The table below lists minimum direct gap and ionisation energy for 14 films with (10-10) faces, calculated with HSE06@PBE in GPAW 26.7.0. Structural relaxation was done beforehand with PBE.

```json
[
  {"crystal": "HgTe(10-10)", "crystal structure": "P3_221", "film": "6.9 Å", "minimum direct gap (eV)": 1.29, "ionisation energy (eV)": 5.2},
  {"crystal": "SiSn(10-10)", "crystal structure": "wurtzite", "film": "11.1 Å, H-capped", "minimum direct gap (eV)": 1.40, "ionisation energy (eV)": 4.8},
  {"crystal": "AlSb(10-10)", "crystal structure": "wurtzite", "film": "11.4 Å", "minimum direct gap (eV)": 1.69, "ionisation energy (eV)": 5.1},
  {"crystal": "Zn3CdO4(10-10)", "crystal structure": "–", "film": "11 Å, Cd at the surface", "minimum direct gap (eV)": 1.98, "ionisation energy (eV)": 6.5},
  {"crystal": "BP(10-10)", "crystal structure": "wurtzite", "film": "13.8 Å", "minimum direct gap (eV)": 2.23, "ionisation energy (eV)": 5.3},
  {"crystal": "MgCdSe2(10-10)", "crystal structure": "P6_3mc", "film": "7.5 Å", "minimum direct gap (eV)": 2.24, "ionisation energy (eV)": 6.4},
  {"crystal": "InP(10-10)", "crystal structure": "wurtzite", "film": "3.6 Å", "minimum direct gap (eV)": 2.33, "ionisation energy (eV)": 5.7},
  {"crystal": "ZnO(10-10)", "crystal structure": "wurtzite", "film": "14.2 Å", "minimum direct gap (eV)": 2.44, "ionisation energy (eV)": 7.4},
  {"crystal": "MgZn3O4(10-10)", "crystal structure": "–", "film": "11 Å, Mg at the surface", "minimum direct gap (eV)": 2.82, "ionisation energy (eV)": 6.6},
  {"crystal": "MgCd2Se3(10-10)", "crystal structure": "P6_3mc", "film": "3.8 Å", "minimum direct gap (eV)": 2.84, "ionisation energy (eV)": 6.3},
  {"crystal": "ZnS(10-10)", "crystal structure": "wurtzite", "film": "13.3 Å", "minimum direct gap (eV)": 3.31, "ionisation energy (eV)": 6.8},
  {"crystal": "MgZn5O6(10-10)", "crystal structure": "P31m", "film": "4.9 Å", "minimum direct gap (eV)": 3.58, "ionisation energy (eV)": 7.6},
  {"crystal": "AlN(10-10)", "crystal structure": "wurtzite", "film": "5.4 Å", "minimum direct gap (eV)": 3.84, "ionisation energy (eV)": 6.6},
  {"crystal": "BN(10-10)", "crystal structure": "wurtzite", "film": "15.5 Å", "minimum direct gap (eV)": 6.23, "ionisation energy (eV)": 7.3}
]
```

- MgZn5O6(10-10) has the highest ionisation energy here, at 7.6 eV, and SiSn(10-10) the lowest, at 4.8 eV.
- There is a tendency for minimum direct gap and ionisation energy to go up together, with some exceptions.
- Compare AlN(10-10) and ZnO(10-10): minimum direct gap 3.84 eV and 2.44 eV, ionisation energy 6.6 eV and 7.4 eV. Here the crystal with the larger minimum direct gap has the lower ionisation energy, against the trend.
- Among the 5 crystals that contain zinc, the mean ionisation energy is 7.0 eV, compared with 5.9 eV for the remaining ones.